Lattice parameter a and density for a set of crystals of space group Pm-3m that contain carbon

Each of the 7 crystals of space group Pm-3m that contain carbon in the table was calculated with PBE using ABINIT, and the columns give their lattice parameter a and density.

```
crystal  a (Å)  density (g/cm³)
Mn3InC   3.944            7.894
Mn3GaC   3.811            7.394
Hf3TiC4  4.587           10.865
AlCo3C   3.716            6.982
Mn3AlC   3.803            6.153
ZnCo3C   3.730            8.136
Hf3TaC4  4.602           13.029
```

Of the crystals listed, Hf3TaC4 has the largest lattice parameter a, 4.602 Å, and AlCo3C the smallest, 3.716 Å. Crystals with a larger lattice parameter a tend to have a higher density as well, although the trend is not without exceptions. The trend does not hold for Mn3GaC and ZnCo3C. With 3.811 Å, Mn3GaC has the larger lattice parameter a (against 3.730 Å for ZnCo3C), but its density is lower: 7.394 g/cm³ against 8.136 g/cm³.